The table below lists the density of states near the Fermi level, distance to the site's neighbours and change in volume per atom of 10 point defects in crystals that contain tellurium, all calculated with PBE+D3(BJ) in VASP 6.6.1.

```
crystal,crystal structure,defect,DOS within 0.4 eV of the Fermi level (states/eV per atom),mean distance to neighbours (Å),change in volume (%)
GaTe,P6_3/mmc,"Sn-doped, cell of 32 atoms",0.1,2.8170,0.93
HfTeSe,P3m1,"Br-doped, cell of 27 atoms",0.3,2.7965,0.59
Pt2Te2SeS,P3m1,"P-doped, cell of 24 atoms",0.3,2.4746,-0.31
TaWTeS3,P3m1,3.7% N,0.4,2.0427,-0.25
ZrTiTe3Se,Pm,16.7% Sb,0.5,2.8881,-2.01
PtTe,R-3m,"Sb-doped, cell of 28 atoms",0.5,2.8410,1.14
Ta2Mo2TeS7,Cm,7.14% As,0.5,2.5584,0.11
HfTeS,P-6m2,"Se-doped, cell of 24 atoms",0.5,2.7186,1.09
AuSbTe2,R3m,"Ag-doped, cell of 28 atoms",0.6,2.8653,0.30
NbTeSe,P-3m1,"S-doped, cell of 24 atoms",0.7,2.4344,-0.37
```

The highest density of states near the Fermi level in the table belongs to S-doped NbTeSe (0.7 states/eV per atom), and the lowest to Sn-doped GaTe (0.1 states/eV per atom). For these crystals, the change in volume per atom and the density of states near the Fermi level appear to vary independently of one another.